This table lists the density of states near the Fermi level and substitution energy of 9 point defects in crystals that contain zirconium. All values were calculated with PBEsol in Quantum ESPRESSO.

<table>
<tr><th>crystal</th><th>crystal structure</th><th>defect</th><th>DOS within 0.4 eV of the Fermi level (states/eV per atom)</th><th>substitution energy (eV)</th></tr>
<tr><td>ZrHf</td><td>WC type</td><td>Nb-doped, +2% biaxial strain in the (0001) plane, cell of 36 atoms</td><td>1.00</td><td>0.66</td></tr>
<tr><td>ZrZnNi4</td><td>F-43m</td><td>Nb-doped, cell of 24 atoms</td><td>0.73</td><td>1.20</td></tr>
<tr><td>Zr3CN</td><td>R3c</td><td>O-doped, cell of 30 atoms</td><td>0.59</td><td>-1.90</td></tr>
<tr><td>ZrWCS</td><td>P-6m2</td><td>Br-doped, cell of 32 atoms</td><td>0.43</td><td>2.08</td></tr>
<tr><td>Zr3TaAl2C2</td><td>P3m1</td><td>B-doped, cell of 32 atoms</td><td>0.42</td><td>1.48</td></tr>
<tr><td>ZrHf2TiN4</td><td>Pmmm</td><td>Cl-doped, cell of 32 atoms</td><td>0.35</td><td>4.52</td></tr>
<tr><td>ZrTiMoSi6</td><td>P2</td><td>Hf-doped, cell of 36 atoms</td><td>0.30</td><td>0.10</td></tr>
<tr><td>ZrHfN2</td><td>P-3m1</td><td>Ti-doped, cell of 32 atoms</td><td>0.27</td><td>0.42</td></tr>
<tr><td>Zr3NbC4</td><td>R-3m</td><td>Ta-doped, cell of 32 atoms</td><td>0.25</td><td>0.38</td></tr>
</table>

For Cl-doped ZrHf2TiN4 the substitution energy is 4.52 eV. No crystal in the table goes above that. For O-doped Zr3CN it is -1.90 eV, and none goes below. Now compare density of states near the Fermi level and substitution energy. In this table there is no clear relation between them. The defects are neutral. Their energies are for atoms exchanged with the pure elements.